## A comparison of formation energy, band gap, density and volume per atom for crystals of space group I-4m2 that contain selenium

The 12 crystals of space group I-4m2 that contain selenium in the table below are compared by their formation energy, band gap, density and volume per atom, which were computed with Quantum ESPRESSO at the PBEsol level. Whether all of these crystals can be made is not something these calculations can show, and some of them are purely hypothetical.

```
crystal      formation energy (eV/atom)  band gap (eV)  density (g/cm³)  volume per atom (Å³)
Hg3Pb2Se5                        -0.209           0.35            7.217                 32.46
Mg5Te3Se2                        -0.961           1.98            3.632                 30.28
Hg5TeSe4                         -0.172           0.00            7.995                 30.04
BeCd2Te2Se                       -0.385           0.92            5.623                 27.96
Y2AsPSe8                         -0.692           0.00            4.584                 27.64
Mg3Hg2Se5                        -0.795           0.53            5.298                 27.24
Hg3SeS2                          -0.180           0.00            7.757                 26.57
MgZn4Te3Se2                      -0.594           1.14            5.194                 26.42
Cd3SeS2                          -0.599           0.74            5.127                 25.93
MgZn2SeS2                        -0.957           1.94            3.876                 21.29
Zn3SeS2                          -0.763           1.70            4.650                 20.19
SnSeSN2                           0.605           0.00            5.556                 15.41
```

- There is a tendency in the table for a higher formation energy to go together with a higher density, even if not every crystal fits it.
- Not all crystals fit this pattern, as the case of Y2AsPSe8 and Mg3Hg2Se5 shows: the formation energy of Y2AsPSe8 is higher (-0.692 eV/atom against -0.795 eV/atom), while its density is lower (4.584 g/cm³ against 5.298 g/cm³).
- If the table is split into the 4 crystals that contain magnesium and the others, the mean formation energy is -0.827 eV/atom for the first group and -0.299 eV/atom for the second.